Listed below are 8 films that contain nitrogen. For each, the work function and density of states near the Fermi level were calculated with PBEsol, using Quantum ESPRESSO 7.5. The crystal structures had been relaxed with PBE before these calculations.

```
crystal,crystal structure,film,work function (eV),DOS within 0.2 eV of the Fermi level (states/eV per atom)
TiN(001),rock salt,12.7 Å,3.019,0.367
ZrTiN2(100),Pmmn,9.3 Å,3.583,0.455
TaWN2(100),Imm2,8.8 Å,4.525,0.367
Ta3W2N5(10-10),–,"8 Å, W at the surface",4.601,0.753
ZrN(110),rock salt,11.4 Å,2.888,0.416
Zr2TiN3(001),I4/mmm,13.5 Å,2.304,0.364
HfN(001),rock salt,13.6 Å,2.451,0.272
WN(10-10),–,"8 Å, W at the surface",4.459,0.515
```

The density of states near the Fermi level ranges from 0.272 states/eV per atom for HfN(001) to 0.753 states/eV per atom for Ta3W2N5(10-10). The work function and the density of states near the Fermi level tend to rise together. Where the work function is larger, the density of states near the Fermi level is mostly higher too. TaWN2(100) and ZrTiN2(100) form an exception. The work function of TaWN2(100) is 4.525 eV, against 3.583 eV for ZrTiN2(100). The density of states near the Fermi level of TaWN2(100) is 0.367 states/eV per atom, which is lower than the 0.455 states/eV per atom of ZrTiN2(100). For the 3 crystals that contain tungsten, the density of states near the Fermi level averages 0.545 states/eV per atom. For all others it averages 0.375 states/eV per atom. The work function is almost equal for TaWN2(100) (4.525 eV) and Ta3W2N5(10-10) (4.601 eV). The density of states near the Fermi level is 0.367 states/eV per atom for TaWN2(100) and 0.753 states/eV per atom for Ta3W2N5(10-10).